The table below lists 7 crystals of space group Pmc2_1. For each crystal it gives the lattice parameter c and mean nearest-neighbour distance. All values were calculated with LDA in Quantum ESPRESSO.

```json
[
  {"crystal": "GaAlN2", "c (Å)": 5.06, "mean nearest-neighbour distance (Å)": 1.8912},
  {"crystal": "Ni2SiGe", "c (Å)": 5.13, "mean nearest-neighbour distance (Å)": 2.2683},
  {"crystal": "Pt2SiGe", "c (Å)": 5.65, "mean nearest-neighbour distance (Å)": 2.4316},
  {"crystal": "GaAlP2", "c (Å)": 6.29, "mean nearest-neighbour distance (Å)": 2.3386},
  {"crystal": "GaAlAs2", "c (Å)": 6.53, "mean nearest-neighbour distance (Å)": 2.4302},
  {"crystal": "MgZnSe2", "c (Å)": 6.61, "mean nearest-neighbour distance (Å)": 2.4425},
  {"crystal": "HfTiSi2", "c (Å)": 6.63, "mean nearest-neighbour distance (Å)": 2.4953}
]
```

Now compare the mean nearest-neighbour distance with the lattice parameter c. Crystals with a larger mean nearest-neighbour distance mostly have a larger lattice parameter c as well. This is a tendency, not a strict rule. Take Pt2SiGe and GaAlP2 as a counterexample. Their mean nearest-neighbour distance values are 2.4316 Å and 2.3386 Å. Their lattice parameter c values are 5.65 Å and 6.29 Å. So Pt2SiGe has the larger mean nearest-neighbour distance, but its lattice parameter c is smaller. Which crystal has the largest mean nearest-neighbour distance? The answer is HfTiSi2, with 2.4953 Å. The smallest mean nearest-neighbour distance is found for GaAlN2, with 1.8912 Å. In GaAlN2 1.8912 Å, GaAlP2 2.3386 Å, GaAlAs2 2.4302 Å, the other elements stay the same. Only one element moves down a group. The mean nearest-neighbour distance goes up at every step of this series.